We calculate density and mean nearest-neighbour distance for 9 crystals that contain oxygen with MACE-MPA-0, running MACE, and list the results below. The column of mean atomic mass comes from the chemical formula alone.

```json
[
  {"crystal": "Zn4Si3GeO12 (R3)", "mean atomic mass (u)": 30.52, "density (g/cm³)": 5.61, "mean nearest-neighbour distance (Å)": 1.8512},
  {"crystal": "GeO2 (P6_422)", "mean atomic mass (u)": 34.88, "density (g/cm³)": 3.45, "mean nearest-neighbour distance (Å)": 1.7501},
  {"crystal": "MnIn4FeO8 (F-43m)", "mean atomic mass (u)": 49.86, "density (g/cm³)": 6.02, "mean nearest-neighbour distance (Å)": 2.1448},
  {"crystal": "InCuO2 (P3m1)", "mean atomic mass (u)": 52.59, "density (g/cm³)": 6.02, "mean nearest-neighbour distance (Å)": 2.0778},
  {"crystal": "CuSnO3 (R-3)", "mean atomic mass (u)": 46.05, "density (g/cm³)": 6.53, "mean nearest-neighbour distance (Å)": 2.0746},
  {"crystal": "Na5In3O4 (I4/mmm)", "mean atomic mass (u)": 43.62, "density (g/cm³)": 4.17, "mean nearest-neighbour distance (Å)": 2.2732},
  {"crystal": "Ba2SrRu3O9 (P4/mmm)", "mean atomic mass (u)": 53.97, "density (g/cm³)": 6.82, "mean nearest-neighbour distance (Å)": 2.1731},
  {"crystal": "Ge3SnO8 (Cmmm)", "mean atomic mass (u)": 38.72, "density (g/cm³)": 6.17, "mean nearest-neighbour distance (Å)": 1.9268},
  {"crystal": "Sr2TaBiO6 (I4/m)", "mean atomic mass (u)": 66.12, "density (g/cm³)": 7.18, "mean nearest-neighbour distance (Å)": 2.1661}
]
```

We see a general tendency for a higher density to go with a higher mean atomic mass. Compare CuSnO3 with InCuO2: the density of CuSnO3 is higher (6.53 g/cm³ against 6.02 g/cm³), and still its mean atomic mass is lower, at 46.05 u against 52.59 u.

Although the atoms of InCuO2 are heavier than those of CuSnO3, InCuO2 has the lower density. The reason is the volume per atom: 14.5 Å³ for InCuO2 against 11.7 Å³ for CuSnO3. Density is the mean atomic mass divided by that volume. Among these crystals, 3 contain germanium. Their density averages 5.08 g/cm³, while the rest average 6.12 g/cm³.